### Overview of maximum zone-centre phonon frequency without LO shift, minimum optical phonon frequency and minimum direct gap in crystals that contain aluminium

For 7 crystals that contain aluminium, the table gives the maximum zone-centre phonon frequency without LO shift, minimum optical phonon frequency and minimum direct gap calculated with PBEsol in VASP.

| crystal | max. phonon at Γ, no LO shift (cm⁻¹) | min. optical phonon at Γ (cm⁻¹) | minimum direct gap (eV) |
|---|---|---|---|
| TaAlO4 (P-4m2) | 770.74 | -59.78 | 3.01 |
| YAlN2 (I4_1/amd) | 634.32 | -289.06 | 1.04 |
| AlAgSiS4 (I-4) | 516.85 | 64.31 | 3.01 |
| NaLiAl2S4 (C222_1) | 497.68 | 37.21 | 3.44 |
| Al3InAs2P2 (P-4m2) | 417.67 | 55.42 | 1.22 |
| KAlTe2 (I4/mcm) | 335.80 | 59.45 | 1.71 |
| Sc2AlGaSe6 (R3) | 321.12 | 76.01 | 1.24 |

Crystals with a higher minimum optical phonon frequency mostly have a lower maximum zone-centre phonon frequency without LO shift. Against the tendency, AlAgSiS4 has a higher minimum optical phonon frequency than Al3InAs2P2 (64.31 cm⁻¹ against 55.42 cm⁻¹) and still a maximum zone-centre phonon frequency without LO shift that is higher, 516.85 cm⁻¹ against 417.67 cm⁻¹. Minimum optical phonon frequency ranges from -289.06 cm⁻¹ for YAlN2 to 76.01 cm⁻¹ for Sc2AlGaSe6. Imaginary phonon frequencies are listed as negative values in this table. Any such entry means the structure is unstable as given.